For 9 crystals of four elements, the density of states near the Fermi level, net spin moment per atom and degree of spin polarisation near the Fermi level were calculated with r2SCAN+rVV10 using the unnamed plane-wave code, and the results are collected in the table below. Structural relaxation was carried out separately, with PBE, before the present calculations were run.

| crystal | DOS within 0.2 eV of the Fermi level (states/eV per atom) | net moment per atom (μB) | degree of spin polarisation (%) |
|---|---|---|---|
| NiBiSO2 (P4mm) | 0.521 | 0.28 | 11 |
| SrCaRu2O6 (I-42m) | 0.284 | 0.40 | 96 |
| SrRu2PbO6 (I-42m) | 0.279 | 0.40 | 79 |
| BaSrRu2O6 (I-42m) | 0.263 | 0.41 | 76 |
| VMnB2S6 (R-3) | 0.433 | 0.60 | 100 |
| SrHfFe2O6 (P4/mmm) | 0.459 | 0.72 | 58 |
| Mn3Ni3SbP2 (P-6) | 0.572 | 1.15 | 16 |
| MnCrAlSb (P2_1) | 0.548 | 1.26 | 68 |
| Mn3Zn2Cr3C2 (P-4m2) | 0.488 | 1.58 | 16 |

Of the crystals listed, Mn3Ni3SbP2 has the highest density of states near the Fermi level, at 0.572 states/eV per atom, and BaSrRu2O6 the lowest density of states near the Fermi level, at 0.263 states/eV per atom. There is a general tendency for the density of states near the Fermi level to be lower where the degree of spin polarisation near the Fermi level is higher, although the pattern is not strict. An exception is VMnB2S6 compared with BaSrRu2O6: although the degree of spin polarisation near the Fermi level of VMnB2S6 is higher (100 % against 76 %), its density of states near the Fermi level is higher (0.433 states/eV per atom against 0.263 states/eV per atom). The 3 crystals that contain ruthenium have a mean density of states near the Fermi level of 0.275 states/eV per atom, against 0.504 states/eV per atom for the rest.